**Calculated volume per atom and minimum direct gap for crystals that contain palladium**

Volume per atom and minimum direct gap were calculated for 11 crystals that contain palladium with LAK in VASP and are collected below. The mean atomic mass needs no calculation and is given from the formula.

| crystal | structure | volume per atom (Å³) | minimum direct gap (eV) | mean atomic mass (u) |
|---|---|---|---|---|
| HfPdSn | half-Heusler | 21.95 | 1.755 | 134.54 |
| ZrPdSn | half-Heusler | 22.47 | 1.431 | 105.45 |
| Cs2PdCl4 | P4/mmm | 37.38 | 1.978 | 73.43 |
| Ba4PdO6 | R-3c | 18.08 | 1.654 | 68.34 |
| Rb2PdCl4 | P4/mmm | 32.15 | 1.853 | 59.88 |
| Sr2PdO3 | Immm | 15.66 | 1.026 | 54.94 |
| K2PdCl4 | P4/mmm | 28.67 | 1.707 | 46.63 |
| Ca2PdO3 | Immm | 13.63 | 1.081 | 39.10 |
| Ca4PdO6 | R-3c | 12.98 | 2.247 | 32.98 |
| Li2PdO2 | Immm | 10.72 | 2.220 | 30.46 |
| Na2PdO6 | R-3 | 11.29 | 0.876 | 27.60 |

Where the mean atomic mass is higher, the volume per atom is mostly larger too. Exception: HfPdSn has the higher mean atomic mass (134.54 u vs 59.88 u for Rb2PdCl4), but its volume per atom is smaller (21.95 Å³ vs 32.15 Å³). Another exception: the mean atomic mass of Ba4PdO6 is higher than that of K2PdCl4 (68.34 u vs. 46.63 u), yet the volume per atom of Ba4PdO6 is smaller (18.08 Å³ vs. 28.67 Å³).